**Point defects in crystals that contain germanium: distance to the site's neighbours, change in volume per atom and substitution energy**

This table holds 11 point defects in crystals that contain germanium. For each one it gives the distance to the site's neighbours, change in volume per atom and substitution energy, as calculated with MACE-MPA-0 in MACE 0.3.16.

\begin{tabular}{lrrrrr}
\hline
crystal & crystal structure & defect & mean distance to neighbours (Å) & change in volume (\%) & substitution energy (eV) \\
\hline
GePbB2O6 & R-3 & In-doped, cell of 40 atoms & 2.384 & -3.188 & 0.8 \\
Ge15Sn & P3m1 & Al-doped, cell of 48 atoms & 2.503 & 0.194 & 0.2 \\
Si5GeN8 & I-4 & O-doped, cell of 28 atoms & 1.871 & 0.586 & -2.0 \\
Ge2SiN4 & R3m & Al-doped, cell of 28 atoms & 2.008 & 0.737 & -0.7 \\
SiGe2Sn & Pm & Al-doped, cell of 24 atoms & 2.518 & 1.097 & 0.0 \\
WMoSi2Ge2 & Amm2 & Zr-doped, cell of 36 atoms & 2.738 & 1.392 & -0.4 \\
Si5Ge2C & I-4 & Mg-doped, cell of 32 atoms & 2.619 & 1.785 & 1.1 \\
Ge3N4 & P6\_3/m & Li-doped, cell of 42 atoms & 1.970 & 1.895 & 3.4 \\
SiGeO4 & I4\_1md & Bi-doped, cell of 36 atoms & 2.084 & 4.980 & 4.7 \\
Si3Ge3N8 & Cc & Bi-doped, cell of 28 atoms & 2.153 & 5.033 & 3.7 \\
GeO2 & Pbcn & Se-doped, cell of 24 atoms & 2.300 & 9.583 & 6.0 \\
\hline
\end{tabular}

- The change in volume per atom and the substitution energy tend to rise together. A larger change in volume per atom usually comes with a higher substitution energy.
- Compare Al-doped Ge2SiN4 and In-doped GePbB2O6: change in volume per atom 0.737 % and -3.188 %, substitution energy -0.7 eV and 0.8 eV. Here the crystal with the larger change in volume per atom has the lower substitution energy, against the trend.
- The same happens with Zr-doped WMoSi2Ge2 and Al-doped Ge15Sn. Here Zr-doped WMoSi2Ge2 has the larger change in volume per atom (1.392 %, while Al-doped Ge15Sn has 0.194 %). Still, Zr-doped WMoSi2Ge2 has the lower substitution energy: -0.4 eV against 0.2 eV.
- Of all crystals here, Se-doped GeO2 has the highest substitution energy. Its value is 6.0 eV. The lowest substitution energy belongs to O-doped Si5GeN8, with -2.0 eV.
- Split the table in two. The 3 crystals that contain oxygen have a mean substitution energy of 3.8 eV. The remaining ones average 0.7 eV.

These are neutral defects. The energies are given for atoms exchanged with the pure elements.